**Computed Poisson's ratio, volume per atom and Young's modulus across crystals that contain carbon**

This table summarizes Poisson's ratio, volume per atom and Young's modulus of 7 crystals that contain carbon, as computed at the PBEsol level with the unnamed plane-wave code.

```
crystal  structure  Poisson's ratio  volume per atom (Å³)  Young's modulus (GPa)
Ti3NbC4      Pm-3m            0.214                 10.21                  486.6
ZrTa4C5       C2/m            0.216                 11.24                  547.1
HfTa2C3     I4/mmm            0.211                 11.31                  541.8
ZrVWC2         R3m            0.257                 11.98                  354.4
Ge3C         P-4m2            0.237                 16.84                  160.2
Si7C          Pmm2            0.237                 17.13                  166.9
CuSeCN      P6_3mc            0.358                 19.15                   41.0
```

We find the smallest volume per atom for Ti3NbC4, 10.21 Å³, and the largest for CuSeCN, 19.15 Å³. In general, Young's modulus falls as volume per atom rises in this set. An exception is ZrTa4C5, whose volume per atom of 11.24 Å³ exceeds that of Ti3NbC4 (10.21 Å³), yet whose Young's modulus (547.1 GPa) is higher than that of Ti3NbC4 (486.6 GPa).